For 12 crystals of three elements, the minimum direct gaps were calculated with LDA in GPAW. The values are collected in the following table. Before these calculations, all structures were relaxed with r2SCAN. The mean atomic mass in the table is not a calculated result but follows directly from the chemical formula.

| crystal | mean atomic mass (u) | minimum direct gap (eV) |
|---|---|---|
| SiGeO4 (P6_3mc) | 27 | 4.292 |
| K3InCl6 (Fm-3m) | 44 | 3.409 |
| BPS4 (I-4) | 28 | 2.521 |
| K2TiCl6 (P2_1/c) | 38 | 2.033 |
| Hf2SnO6 (Immm) | 64 | 1.913 |
| TaAgN2 (R-3m) | 79 | 1.096 |
| TaCd2N3 (C2/m) | 75 | 1.073 |
| TiIrAs (half-Heusler) | 105 | 0.727 |
| BiFeO3 (R3c) | 63 | 0.704 |
| TaCuN2 (R-3m) | 68 | 0.606 |
| K2SnI6 (P4/mnc) | 106 | 0.557 |
| CdSnP2 (I-42d) | 73 | 0.172 |

In general, a larger minimum direct gap goes with a lower mean atomic mass, although the trend is not strict. TaAgN2 and BiFeO3 run against this tendency. TaAgN2 has the larger minimum direct gap of the two (1.096 eV and 0.704 eV), while its mean atomic mass is higher (79 u and 63 u). With 4.292 eV, the minimum direct gap of SiGeO4 is the largest in the table. That of CdSnP2, 0.172 eV, is the smallest.